### Crystals that contain germanium: density of states near the Fermi level, mean nearest-neighbour distance and minimum optical phonon frequency

I calculated the density of states near the Fermi level, mean nearest-neighbour distance and minimum optical phonon frequency of 6 crystals that contain germanium with r2SCAN, using the unnamed plane-wave code, and the table lists the results.

\begin{tabular}{lrrrr}
\hline
crystal & structure & DOS within 0.2 eV of the Fermi level (states/eV per atom) & mean nearest-neighbour distance (Å) & min. optical phonon at Γ (cm⁻¹) \\
\hline
LiAuGe & P6\_3/mmc & 0.3 & 2.682 & -32.6 \\
Ge3Sn & P2/m & 0.0 & 2.504 & 41.4 \\
Ti3VSi2Ge2 & Pmmm & 0.6 & 2.573 & 59.9 \\
GeSn & NiAs type & 0.5 & 2.891 & 65.1 \\
SrAuGe3 & I4mm & 0.2 & 2.742 & 72.8 \\
BaGe2 & CdI2 type & 0.1 & 2.849 & 101.2 \\
\hline
\end{tabular}

- A higher minimum optical phonon frequency mostly goes with a larger mean nearest-neighbour distance in this table.
- Compare Ge3Sn and LiAuGe. Although the minimum optical phonon frequency of Ge3Sn (41.4 cm⁻¹) is higher than that of LiAuGe (-32.6 cm⁻¹), the mean nearest-neighbour distance of Ge3Sn (2.504 Å) is smaller than that of LiAuGe (2.682 Å).
- I find the largest mean nearest-neighbour distance for GeSn and the smallest for Ge3Sn, at 2.891 Å and 2.504 Å respectively.

In the table of phonon frequencies, a negative value stands for an imaginary frequency. Where one appears, I take it to mean that the structure is not stable in this form.